### Net spin moment per atom and band gap on the k-point mesh of crystals of space group Pbam that contain oxygen

Calculated net spin moment per atom and band gap on the k-point mesh are given for 15 crystals of space group Pbam that contain oxygen. The calculations were done with PBE+U in VASP 6.6.1. A gap below 0.1 eV counts as zero. Unlike the other columns, the mean atomic mass is taken from the formula. No calculation is needed for it.

| crystal | net moment per atom (μB) | gap on the k-point mesh (eV) | mean atomic mass (u) |
|---|---|---|---|
| Lu2Ni2O5 | 0.000 | 2.7 | 61 |
| V2In2Sb2O9 | 0.000 | 1.6 | 48 |
| V2Ga4O9 | 0.267 | 1.6 | 35 |
| Ga2Co2Bi2O9 | 0.000 | 1.5 | 55 |
| Mn2Ga2Sb2O9 | 0.000 | 1.4 | 42 |
| Al2Fe2Co2O9 | 0.000 | 1.4 | 29 |
| In2Fe4O9 | 0.000 | 1.3 | 40 |
| CrCd2O4 | 0.000 | 0.6 | 49 |
| Cr4Sb2O9 | 0.800 | 0.4 | 40 |
| Mn2Al4O9 | 0.533 | 0.4 | 24 |
| Ga2Tl2Co2O9 | 0.013 | 0.0 | 54 |
| Mn4Bi2O9 | 1.067 | 0.0 | 52 |
| CsMnOF3 | 0.500 | 0.0 | 43 |
| Ga4Ni2O9 | 0.133 | 0.0 | 36 |
| Cr2Ga2In2O9 | 0.398 | 0.0 | 41 |

On the whole, the band gap on the k-point mesh is smaller in crystals whose net spin moment per atom is larger. The trend is not without exceptions. Against this tendency, the band gap on the k-point mesh of V2Ga4O9 (1.6 eV) is larger than that of CrCd2O4 (0.6 eV), although V2Ga4O9 has a larger net spin moment per atom (0.267 μB against 0.000 μB). Cr4Sb2O9 and Ga2Tl2Co2O9 form a further exception. Net spin moment per atom: 0.800 μB for Cr4Sb2O9, 0.013 μB for Ga2Tl2Co2O9. So the larger net spin moment per atom belongs to Cr4Sb2O9. Band gap on the k-point mesh: 0.4 eV for Cr4Sb2O9, 0.0 eV for Ga2Tl2Co2O9. Against the tendency, the band gap on the k-point mesh of Cr4Sb2O9 is larger. Of these crystals, 4 contain manganese. Their mean net spin moment per atom is 0.525 μB. For the others, it is 0.146 μB.